# The formation energy, mean nearest-neighbour distance and maximum zone-centre phonon frequency without LO shift of crystals that contain lead

We look at the formation energy, mean nearest-neighbour distance and maximum zone-centre phonon frequency without LO shift of 9 crystals that contain lead. The numbers are calculated, not measured. The method is PBE, and the program is the unnamed code.

\begin{tabular}{lrrr}
\hline
crystal & formation energy (eV/atom) & mean nearest-neighbour distance (Å) & max. phonon at Γ, no LO shift (cm⁻¹) \\
\hline
ZrRuPb2O6 (P4/mmm) & -1.651 & 2.1834 & 695.73 \\
ZrHf2Pb3O9 (P-3m1) & -2.456 & 2.2318 & 804.43 \\
GePb3TeSe3 (Cm) & -0.420 & 2.8405 & 176.96 \\
GePb4Te2Se3 (Cm) & -0.412 & 2.9412 & 173.02 \\
SnPb4Te2S3 (I4mm) & -0.433 & 2.9686 & 203.49 \\
ZnPb2Te2Se (P-3m1) & -0.357 & 3.0148 & 135.94 \\
Pb4Te2SeS (Pmm2) & -0.460 & 3.0863 & 160.17 \\
La5Pb3 (P6\_3/mcm) & -0.562 & 3.3416 & 116.59 \\
Cs2NaPb3I9 (P-3m1) & -1.031 & 3.4002 & 119.76 \\
\hline
\end{tabular}

A larger mean nearest-neighbour distance usually means a lower maximum zone-centre phonon frequency without LO shift in this table. The link is a tendency, not an exact one. Compare ZrHf2Pb3O9 with ZrRuPb2O6. The mean nearest-neighbour distance of ZrHf2Pb3O9 is larger, 2.2318 Å against 2.1834 Å. But the maximum zone-centre phonon frequency without LO shift of ZrHf2Pb3O9 is higher, 804.43 cm⁻¹ against 695.73 cm⁻¹. The highest maximum zone-centre phonon frequency without LO shift in the table is that of ZrHf2Pb3O9. The lowest is that of La5Pb3.

Keep one limit in mind. Such calculations cannot show that every crystal here can be made. Some have only been described on paper.